Birefringence, elastic constant C44 and band gap of crystals of space group P3_121

We calculate the birefringence, elastic constant C44 and band gap of 6 crystals of space group P3_121 with PBEsol, running VASP 6.6.1, and collect the results in this table.

```
crystal  birefringence, extraordinary less ordinary index  C44 (GPa)  band gap (eV)
S                                                    0.85       7.30           1.96
TiO2                                                 0.04       8.34           3.39
InPO4                                                0.02      10.41           3.15
SiO2                                                 0.01      52.59           5.70
BeF2                                                 0.00      29.05           8.38
B2S3                                                -0.10      27.01           1.97
```

A higher elastic constant C44 generally goes with a lower birefringence in this table. Compare SiO2 with B2S3: SiO2 has a higher elastic constant C44 (52.59 GPa against 27.01 GPa), and still its birefringence is higher (0.01 against -0.10).